Computed electron affinity, band gap and ionisation energy of films with (110) faces

Here are electron affinity, band gap and ionisation energy for 7 films with (110) faces. The calculations used HSE03 and were carried out in VASP 6.6.1. The structures used here come from an earlier relaxation with PBEsol.

```
crystal      crystal structure                    film  electron affinity (eV)  band gap (eV)  ionisation energy (eV)
SnSe(110)                    –  8 Å, Se at the surface                    3.76          0.955                    4.72
Pb2TeS(110)             P4/mmm                   6.3 Å                    3.37          1.154                    4.53
TiSnS4(110)               Imma                  10.0 Å                    5.15          1.488                    6.64
GaAs(110)          zinc blende                   4.0 Å                    3.47          2.065                    5.53
MgZnO2(110)             P4/mmm                   8.5 Å                    2.75          2.646                    5.40
LiH(110)             rock salt                   7.0 Å                    0.98          3.684                    4.66
ZrHfO4(110)             I4_1/a                   5.4 Å                    1.94          4.069                    6.01
```

A larger band gap tends to go with a smaller electron affinity. TiSnS4(110) and SnSe(110) are one exception to this. The band gap of TiSnS4(110) is larger (1.488 eV against 0.955 eV). Its electron affinity is larger (5.15 eV against 3.76 eV). The band gap ranges from 0.955 eV for SnSe(110) to 4.069 eV for ZrHfO4(110).